### Computed minimum optical phonon frequency and band gap of crystals that contain strontium

The table lists the minimum optical phonon frequency and band gap of 15 crystals that contain strontium, calculated at the PBE level with CP2K.

<table>
<tr><th>crystal</th><th>structure</th><th>min. optical phonon at Γ (cm⁻¹)</th><th>band gap (eV)</th></tr>
<tr><td>Sr4P3</td><td>I-43d</td><td>62.2</td><td>0.000</td></tr>
<tr><td>BaSrGa4</td><td>Pmmm</td><td>-60.6</td><td>0.000</td></tr>
<tr><td>Sr2TiO4</td><td>I4/mmm</td><td>86.2</td><td>1.917</td></tr>
<tr><td>SrPtSb</td><td>P-6m2</td><td>66.5</td><td>0.000</td></tr>
<tr><td>SrLi3ScTe4</td><td>P-43m</td><td>43.5</td><td>1.867</td></tr>
<tr><td>SrCaAsBr</td><td>P4/mmm</td><td>54.5</td><td>0.000</td></tr>
<tr><td>SrWO4</td><td>I4_1/a</td><td>73.3</td><td>4.521</td></tr>
<tr><td>SrZrC4</td><td>C2/m</td><td>93.4</td><td>0.000</td></tr>
<tr><td>SrHfO3</td><td>R3m</td><td>46.5</td><td>3.840</td></tr>
<tr><td>SrZrHfSnO6</td><td>R3m</td><td>-112.4</td><td>3.264</td></tr>
<tr><td>SrTi2PbO6</td><td>I4mm</td><td>72.8</td><td>1.970</td></tr>
<tr><td>Sr2ScTaO6</td><td>C2/m</td><td>52.4</td><td>3.350</td></tr>
<tr><td>SrLi3GaTe4</td><td>P-43m</td><td>46.3</td><td>0.493</td></tr>
<tr><td>Sr2TiRuO6</td><td>I4/m</td><td>30.4</td><td>0.000</td></tr>
<tr><td>Sr4Pb3</td><td>I-43d</td><td>23.0</td><td>0.000</td></tr>
</table>

No consistent trend connects the minimum optical phonon frequency with the band gap in the present data. The minimum optical phonon frequency ranges from -112.4 cm⁻¹ for SrZrHfSnO6 to 93.4 cm⁻¹ for SrZrC4.

With PBE, calculated band gaps typically fall below those obtained experimentally. Negative entries in the table of phonon frequencies correspond to imaginary frequencies. Their presence shows that the structure, as given, is unstable.